For 13 crystals of space group Cmmm, volume per atom and static permittivity were calculated with PBE using Quantum ESPRESSO 7.5 and are tabulated below.

```
crystal  volume per atom (Å³)  static relative permittivity
MgZnO2                  12.78                             7
CaMgF4                  13.75                             6
MgHgF4                  14.44                             9
Mg3ZnO4                  9.76                            14
ScSbO4                  12.29                            16
HfSn3O8                 12.68                            16
HfSiO4                  10.42                            26
ZrHfO4                  12.96                            33
ScNbN2O                 16.47                            34
MgZnF4                  11.79                             7
SiGe3O8                  9.31                            15
BiSbO4                  14.80                            25
SiGeO4                   8.88                            14
```

Of all entries, ScNbN2O has the highest static permittivity and CaMgF4 the lowest static permittivity, at 34 and 6. Here the volume per atom says little about the static permittivity. Mean static permittivity: 9 for the 5 crystals that contain magnesium, 22 for the rest. Volumes from PBE tend to be slightly too large, which makes the densities slightly too low.